# Density and lattice parameter a for a set of crystals with the rutile structure

I ran MACE-MPA-0 calculations in MACE for 17 crystals with the rutile structure, and the table below gives the density and lattice parameter a that came out of them. I included the mean atomic mass, though it comes from the formula alone and not from the calculations.

| crystal | mean atomic mass (u) | density (g/cm³) | a (Å) |
|---|---|---|---|
| MgC2 | 16 | 2.094 | 3.9101 |
| SiO2 | 20 | 4.095 | 4.2501 |
| ZnH2 | 22 | 4.212 | 4.3625 |
| CuO2 | 32 | 5.452 | 4.4264 |
| MgH2 | 9 | 1.437 | 4.4815 |
| PtO2 | 76 | 11.134 | 4.5604 |
| CaF2 | 26 | 2.609 | 5.2558 |
| OsS2 | 85 | 8.144 | 5.3258 |
| MgCl2 | 32 | 2.343 | 6.0169 |
| FeCl2 | 42 | 3.146 | 6.1331 |
| ZnCl2 | 45 | 3.291 | 6.2393 |
| SnSe2 | 92 | 5.413 | 6.4060 |
| CaCl2 | 37 | 2.100 | 6.4892 |
| PbCl2 | 93 | 4.434 | 6.8031 |
| SrCl2 | 53 | 2.523 | 6.8161 |
| CaBr2 | 67 | 3.193 | 6.8853 |
| CaI2 | 98 | 3.701 | 7.5011 |

The largest lattice parameter a belongs to CaI2 and the smallest lattice parameter a belongs to MgC2, with values of 7.5011 Å and 3.9101 Å. The lattice parameter a and the mean atomic mass broadly go together here, so that a larger lattice parameter a usually comes with a higher mean atomic mass. Not every pair fits, though. CaCl2 has a lattice parameter a of 6.4892 Å and PtO2 one of 4.5604 Å, so CaCl2 is the one with the larger lattice parameter a, and still its mean atomic mass of 37 u is lower than the 76 u of PtO2. Averaged over the 3 crystals that contain oxygen, the lattice parameter a is 4.4123 Å, compared with 5.9018 Å for the rest.